Listed below are the ionisation energy and mean nearest-neighbour distance of 6 sheets that contain gallium. All values are calculated, with PBE+D3(BJ) as the method and Quantum ESPRESSO 7.5 as the program.

\begin{tabular}{lrrr}
\hline
crystal & form & ionisation energy (eV) & mean nearest-neighbour distance (Å) \\
\hline
GaTe & 3 layers & 4.671 & 2.5633 \\
Ga2TeSe & 2 layers & 4.975 & 2.5128 \\
GaInSeS & 2 layers & 5.767 & 2.5100 \\
GaSe & 4 layers & 5.171 & 2.4590 \\
GaInS2 & 2 layers & 5.911 & 2.4418 \\
GaS & 4 layers & 5.667 & 2.3439 \\
\hline
\end{tabular}

Among all entries, the ionisation energy is highest for GaInS2, with 5.911 eV, and lowest for GaTe, with 4.671 eV. Crystals with a higher ionisation energy tend to have a smaller mean nearest-neighbour distance, although the relation is not strict. The comparison of GaInSeS with GaSe runs against this tendency. Although the ionisation energy of GaInSeS is higher, at 5.767 eV compared with 5.171 eV, its mean nearest-neighbour distance of 2.5100 Å is larger than the 2.4590 Å of GaSe. Taking separately the 3 crystals that contain sulfur, one obtains a mean ionisation energy of 5.782 eV. The other crystals give a mean of 4.939 eV.